For 8 point defects in crystals that contain aluminium, the substitution energy, distance to the site's neighbours, density of states near the Fermi level and change in volume per atom were calculated with r2SCAN in VASP 6.6.1 and collected in the table below.

```
crystal,crystal structure,defect,substitution energy (eV),mean distance to neighbours (Å),DOS within 0.4 eV of the Fermi level (states/eV per atom),change in volume (%)
AlCuPt2,P4/mmm,"Ge-doped, cell of 32 atoms",1.8,2.716,0.201,0.4
Ti4AlAsC2,P-6m2,"Si-doped, cell of 32 atoms",-0.3,2.972,0.459,-1.0
Al2GaInSb4,P222,"Ti-doped, cell of 32 atoms",-0.2,2.896,0.405,0.8
CaAlSi,P-6m2,"Sn-doped, cell of 24 atoms",0.3,2.561,0.327,2.3
Sc2Al,P6_3/mmc,"Ga-doped, cell of 36 atoms",-0.5,3.084,1.026,-0.3
ZrAl2,P6_3/mmc,"Cd-doped, cell of 36 atoms",0.9,2.681,0.379,0.8
LaAl3Au,I4mm,"Pt-doped, cell of 25 atoms",-1.0,2.479,0.296,-0.4
TiAl,WC type,"Pb-doped, cell of 36 atoms",0.8,2.948,0.984,1.7
```

The distance to the site's neighbours ranged from 2.479 Å for Pt-doped LaAl3Au to 3.084 Å for Ga-doped Sc2Al. A higher density of states near the Fermi level tended to go with a larger distance to the site's neighbours in this table. Sn-doped CaAlSi and Ge-doped AlCuPt2 did not fit this. The density of states near the Fermi level of Sn-doped CaAlSi was higher (0.327 states/eV per atom against 0.201 states/eV per atom), but its distance to the site's neighbours, 2.561 Å, was smaller than the 2.716 Å of Ge-doped AlCuPt2. Only neutral defects were considered, and each energy assumes that atoms were exchanged with the pure elements.